**Crystals of the WC type, densities of states near the Fermi level**

Calculated values, PBE in FLEUR: densities of states near the Fermi level for 6 crystals of the WC type, one row per crystal. Geometries: relaxed earlier with r2SCAN, then kept fixed for these calculations. The mean atomic mass is fixed by the formula, so it is not part of the calculated results.

| crystal | mean atomic mass (u) | DOS within 0.2 eV of the Fermi level (states/eV per atom) |
|---|---|---|
| InP | 72.9 | 0.48 |
| SiC | 20.0 | 0.28 |
| InPd | 110.6 | 0.45 |
| InCu | 89.2 | 0.31 |
| TaN | 97.5 | 0.03 |
| InAg | 111.3 | 0.29 |

I get the lowest density of states near the Fermi level for TaN (0.03 states/eV per atom) and the highest density of states near the Fermi level for InP (0.48 states/eV per atom). I find no clear relation between the mean atomic mass and the density of states near the Fermi level in this table.